Minimum direct gap and ionisation energy, computed for films that contain oxygen

Here are 9 films that contain oxygen, and for each one we've got the minimum direct gap and ionisation energy, computed with PBE+D3(BJ) using VASP 6.6.1. For the structures, we started from ones relaxed with PBE.

| crystal | crystal structure | film | minimum direct gap (eV) | ionisation energy (eV) |
|---|---|---|---|---|
| BaAgO2(001) | – | 9 Å, Ba at the surface | 0.87 | 4.210 |
| MgZnO2(11-20) | R-3m | 9.1 Å | 1.07 | 4.861 |
| LaAgSO(100) | P4/nmm | 8.2 Å | 1.37 | 4.086 |
| CsNa2BO3(100) | Pmmn | 5.9 Å | 1.77 | 2.744 |
| ZnO(001) | rock salt | 10.8 Å | 1.97 | 5.164 |
| MgSiO3(100) | C2/m | 10.4 Å | 3.06 | 6.507 |
| GeO2(0001) | P3_121 | 13.4 Å | 3.38 | 8.345 |
| SiO2(0001) | P3_221 | 5.5 Å | 3.42 | 8.316 |
| LiAlO2(001) | P4_12_12 | 9.4 Å | 3.81 | 6.294 |

The range of ionisation energy runs from 2.744 eV for CsNa2BO3(100) up to 8.345 eV for GeO2(0001). In most cases, a crystal with a larger minimum direct gap also has a higher ionisation energy.

CsNa2BO3(100) and BaAgO2(001) don't follow the trend. The minimum direct gap of CsNa2BO3(100) is 1.77 eV, that of BaAgO2(001) 0.87 eV, yet CsNa2BO3(100) has the lower ionisation energy: 2.744 eV against 4.210 eV. There's a further exception with GeO2(0001) and LiAlO2(001). The minimum direct gap of LiAlO2(001) (3.81 eV) is larger than that of GeO2(0001) (3.38 eV), and yet the ionisation energy of LiAlO2(001), 6.294 eV, is lower than that of GeO2(0001), 8.345 eV.